## Density and maximum zone-centre phonon frequency without LO shift for crystals that contain arsenic

This table holds calculated density and maximum zone-centre phonon frequency without LO shift for 7 crystals that contain arsenic. The calculations used GFN1-xTB as implemented in tblite.

| crystal | density (g/cm³) | max. phonon at Γ, no LO shift (cm⁻¹) |
|---|---|---|
| Ga4SbAs2P3 (R3m) | 4.44 | 330.9 |
| Al2Ga4SbAs5 (Pm) | 4.79 | 352.1 |
| Ga2In3As2P3 (Imm2) | 4.87 | 354.3 |
| Al6GaSbAs6 (Cm) | 4.24 | 372.3 |
| Al2GaAsP2 (Imm2) | 3.30 | 396.5 |
| Al4Ga2As4PN (C222) | 4.05 | 418.0 |
| Al5AsP4 (R3m) | 2.58 | 427.7 |

In most cases, the density is lower where the maximum zone-centre phonon frequency without LO shift is higher. Ga2In3As2P3 runs against this: its maximum zone-centre phonon frequency without LO shift is higher than that of Ga4SbAs2P3 (354.3 cm⁻¹ against 330.9 cm⁻¹), yet its density is higher (4.87 g/cm³ against 4.44 g/cm³). The highest density belongs to Ga2In3As2P3, at 4.87 g/cm³. The lowest density belongs to Al5AsP4, at 2.58 g/cm³. The 3 crystals that contain antimony have a mean density of 4.49 g/cm³, the others one of 3.70 g/cm³.